# Results for crystals that contain sulfur: minimum direct gaps

Calculations with r2SCAN+D4 in VASP give the minimum direct gaps listed below for 14 crystals that contain sulfur. The crystal structures had been relaxed with PBEsol before these calculations. The mean atomic mass is given by the formula of each crystal and does not come from the calculations.

| crystal | structure | mean atomic mass (u) | minimum direct gap (eV) |
|---|---|---|---|
| Li3SbS3 | R3c | 34 | 2.9 |
| AlGaIn2S6 | P-6m2 | 52 | 0.9 |
| MgHg2SeS2 | P3m1 | 95 | 0.2 |
| Ag3SbS3 | R3c | 77 | 1.2 |
| NaBiSeS | R3m | 86 | 1.8 |
| MgS | P6_3mc | 28 | 4.2 |
| Al2S3 | R-3c | 30 | 3.2 |
| Li4SiCS6 | C2 | 22 | 1.8 |
| Li6HS2I | C2 | 23 | 4.3 |
| Na3SbS3 | R3c | 41 | 3.0 |
| Na6LiAuS4 | C2/m | 39 | 3.3 |
| In3SbS3 | R3c | 80 | 1.3 |
| Na6LiAgS4 | C2/m | 32 | 3.2 |
| BaCu2S2 | I4/mmm | 66 | 0.7 |

Crystals with a larger minimum direct gap tend to have a lower mean atomic mass. The tendency does not hold for every pair. For Na6LiAuS4, the minimum direct gap is larger than for Li4SiCS6 (3.3 eV and 1.8 eV), but the mean atomic mass is higher (39 u and 22 u).

Calculations of this kind do not show whether all of these crystals can be made, and some of them exist only on paper.